Calculations with optB86b-vdW in VASP provide the maximum gap near the Fermi level and maximum atomic spin moment of 17 point defects in crystals that contain oxygen, which are set out in the table below. Before these calculations were carried out, the crystal structures had been relaxed with a different method, r2SCAN.

```
crystal    crystal structure                              defect  max. gap near the Fermi level (eV)  max. spin moment of an atom (μB)
Ni2SiO4               spinel          Cl-doped, cell of 28 atoms                                0.61                              1.53
BaCu2O2             I4_1/amd          Cd-doped, cell of 30 atoms                                0.94                              0.14
LiNbO3                   R3c          Pt-doped, cell of 70 atoms                                1.06                              0.71
K3NbO8                 I-42m           N-doped, cell of 24 atoms                                1.30                              0.45
GeO2                  rutile          Nb-doped, cell of 24 atoms                                1.96                              0.69
WSnO5                     C2          Al-doped, cell of 28 atoms                                2.12                              0.55
HfTiO4                 I-4m2        Hf vacancy, cell of 29 atoms                                2.20                              1.01
CaGa2O4               spinel          Na-doped, cell of 28 atoms                                2.78                              0.17
YNbO4                   C2/c  Y-on-Nb antisite, cell of 24 atoms                                3.14                              0.43
Sc2AlGaO6                 R3          Sn-doped, cell of 40 atoms                                3.18                              0.33
HfO2                P4_2/nmc        Hf vacancy, cell of 23 atoms                                3.40                              0.59
Sr3AlO4F              I4/mcm          Cd-doped, cell of 36 atoms                                3.50                              0.17
ZrO2                  P2_1/c          Cd-doped, cell of 24 atoms                                3.52                              0.36
RbReO4                I4_1/a           W-doped, cell of 48 atoms                                4.01                              0.20
Mg2HfGeO6                 R3          Ga-doped, cell of 40 atoms                                4.08                              0.09
La2MgGeO6                R-3          Al-doped, cell of 40 atoms                                4.31                              0.05
BeO                 wurtzite           H-doped, cell of 72 atoms                                5.45                              0.13
```

The maximum gap near the Fermi level and the maximum atomic spin moment tend to run in opposite directions here: a larger maximum gap near the Fermi level usually goes together with a smaller maximum atomic spin moment. The Hf vacancy in HfO2 runs against this tendency: its maximum gap near the Fermi level of 3.40 eV is larger than that of Cd-doped BaCu2O2 (0.94 eV), yet its maximum atomic spin moment, 0.59 μB, is larger than the 0.14 μB found for Cd-doped BaCu2O2. Within this set, Cl-doped Ni2SiO4 has the largest maximum atomic spin moment, at 1.53 μB, whereas Al-doped La2MgGeO6 has the smallest maximum atomic spin moment, at 0.05 μB.